For 17 crystals that contain tungsten, we calculated the formation energies with LDA in VASP, and the results are gathered in the table below. The mean atomic mass is not a calculated result. It follows directly from the chemical formula.

```json
[
  {"crystal": "TiWO4", "structure": "Cmmm", "formation energy (eV/atom)": -2.843, "mean atomic mass (u)": 49},
  {"crystal": "HfWSiGeO8", "structure": "P-1", "formation energy (eV/atom)": -2.772, "mean atomic mass (u)": 49},
  {"crystal": "WO3", "structure": "P-42_1m", "formation energy (eV/atom)": -2.490, "mean atomic mass (u)": 58},
  {"crystal": "ReWMo2O12", "structure": "Imm2", "formation energy (eV/atom)": -2.246, "mean atomic mass (u)": 47},
  {"crystal": "Re2WO9", "structure": "P-3m1", "formation energy (eV/atom)": -2.127, "mean atomic mass (u)": 58},
  {"crystal": "TaIr2WO8", "structure": "Cmm2", "formation energy (eV/atom)": -1.961, "mean atomic mass (u)": 73},
  {"crystal": "HfW2MoN4", "structure": "Pm", "formation energy (eV/atom)": -1.039, "mean atomic mass (u)": 87},
  {"crystal": "W3MoN4", "structure": "Pmn2_1", "formation energy (eV/atom)": -0.583, "mean atomic mass (u)": 88},
  {"crystal": "NbWSi4", "structure": "C2/m", "formation energy (eV/atom)": -0.496, "mean atomic mass (u)": 65},
  {"crystal": "WMoSi2Ge2", "structure": "C2/m", "formation energy (eV/atom)": -0.302, "mean atomic mass (u)": 80},
  {"crystal": "WMoSi2Ge2", "structure": "P4mm", "formation energy (eV/atom)": -0.302, "mean atomic mass (u)": 80},
  {"crystal": "Rh2W", "structure": "Cmcm", "formation energy (eV/atom)": -0.243, "mean atomic mass (u)": 130},
  {"crystal": "Ta3NbW2C6", "structure": "P-62m", "formation energy (eV/atom)": -0.226, "mean atomic mass (u)": 90},
  {"crystal": "WSiGe", "structure": "Cmcm", "formation energy (eV/atom)": -0.213, "mean atomic mass (u)": 95},
  {"crystal": "VWC2", "structure": "Pmm2", "formation energy (eV/atom)": -0.163, "mean atomic mass (u)": 65},
  {"crystal": "Nb3Al2W3", "structure": "Pmm2", "formation energy (eV/atom)": -0.147, "mean atomic mass (u)": 111},
  {"crystal": "CuW", "structure": "P4/mmm", "formation energy (eV/atom)": 0.348, "mean atomic mass (u)": 124}
]
```

Crystals with a higher formation energy mostly have a higher mean atomic mass as well, although this is a tendency rather than a strict rule. Not every pair follows this. Although VWC2 has a higher formation energy than W3MoN4 (-0.163 eV/atom against -0.583 eV/atom), its mean atomic mass is lower (65 u against 88 u).